Crystals of two elements: density and volume per atom from calculations

For 17 crystals of two elements we calculated the density and volume per atom with PBE in the unnamed plane-wave code, and the table collects the results. We didn't compute the mean atomic mass. It is set by the formula of each crystal.

| crystal | structure | density (g/cm³) | volume per atom (Å³) | mean atomic mass (u) |
|---|---|---|---|---|
| Cs2Al | P4/nmm | 2.55 | 63.5 | 98 |
| ReBi2 | Pn-3m | 9.46 | 35.4 | 201 |
| InSb3 | P4/mmm | 7.15 | 27.9 | 120 |
| NaSc2 | P6/mmm | 2.32 | 27.0 | 38 |
| EuIr | rock salt | 11.82 | 24.2 | 172 |
| Sc3Cu2 | Pm-3m | 3.68 | 23.6 | 52 |
| RbSi6 | Im-3m | 2.68 | 22.5 | 36 |
| TaAs | P6_3/mmc | 9.85 | 21.6 | 128 |
| B3I2 | P4mm | 4.93 | 19.3 | 57 |
| Mg2O | cubic Laves | 2.04 | 17.5 | 22 |
| GaIr2 | fluorite | 15.43 | 16.3 | 151 |
| Zn4F3 | Im-3m | 5.17 | 14.6 | 46 |
| FePt | P4/mmm | 14.85 | 14.0 | 125 |
| Zr3O8 | P-1 | 4.77 | 12.7 | 37 |
| SnO2 | P-42_1m | 6.63 | 12.6 | 50 |
| Mo2C3 | P4/mmm | 6.24 | 12.1 | 46 |
| Ni2Os | P6/mmm | 14.21 | 12.0 | 103 |

The density is highest for GaIr2 (15.43 g/cm³) and lowest for Mg2O (2.04 g/cm³). In general, a higher density comes with a higher mean atomic mass in this table, with some exceptions. One pair that breaks the pattern is Zn4F3 and Cs2Al. The density of Zn4F3 is 5.17 g/cm³ and that of Cs2Al is 2.55 g/cm³, yet the mean atomic mass of Zn4F3, 46 u, is lower than the 98 u of Cs2Al. Here Cs2Al has heavier atoms than Zn4F3 and is still less dense. The explanation is the volume: each atom of Cs2Al takes 63.5 Å³, each atom of Zn4F3 only 14.6 Å³. Density is mean atomic mass divided by volume per atom, so nothing else is needed. The same thing happens with FePt and ReBi2. FePt has a higher density than ReBi2 (14.85 g/cm³ versus 9.46 g/cm³), and still its mean atomic mass is lower, 125 u compared with 201 u. Compare the volumes per atom: 35.4 Å³ for ReBi2 and 14.0 Å³ for FePt. The extra room in ReBi2 more than makes up for its heavier atoms, and because density is mean atomic mass over volume per atom, that explains why ReBi2 is less dense.